The table lists mean nearest-neighbour distance, work function and maximum atomic spin moment for 8 films with (001) faces, all calculated with PBEsol in VASP 6.6.1.

\begin{tabular}{lrrrrr}
\hline
crystal & crystal structure & film & mean nearest-neighbour distance (Å) & work function (eV) & max. spin moment of an atom (μB) \\
\hline
Fe2CoO3(001) & I4/mmm & 12.6 Å & 2.0714 & 4.04 & 3.6 \\
Na2CdFeAs2(001) & P-4m2 & 7.2 Å & 2.7788 & 2.34 & 3.0 \\
MnS2(001) & Pa-3 & 5.4 Å & 2.2099 & 4.75 & 2.9 \\
Fe2C(001) & Pnnm & 4.2 Å & 1.8608 & 4.69 & 2.2 \\
Fe2Ni3As10(001) & – & 9 Å, Fe at the surface & 2.2726 & 4.70 & 1.3 \\
VO2(001) & rutile & 5.6 Å & 1.7750 & 4.82 & 1.1 \\
HfTa2V2Si4(001) & – & 13 Å, V at the surface & 2.5844 & 5.10 & 0.7 \\
GaMo4S8(001) & F-43m & 9.7 Å & 2.3052 & 5.00 & 0.1 \\
\hline
\end{tabular}

A tendency showed between maximum atomic spin moment and work function: as one rose, the other mostly fell. Fe2CoO3(001) and Na2CdFeAs2(001) did not fit the tendency. Fe2CoO3(001) had the larger maximum atomic spin moment, 3.6 μB against 3.0 μB, and still the larger work function, 4.04 eV against 2.34 eV. The 4 crystals that contain iron had a mean maximum atomic spin moment of 2.5 μB, the others one of 1.2 μB. The maximum atomic spin moment ranged from 0.1 μB for GaMo4S8(001) to 3.6 μB for Fe2CoO3(001).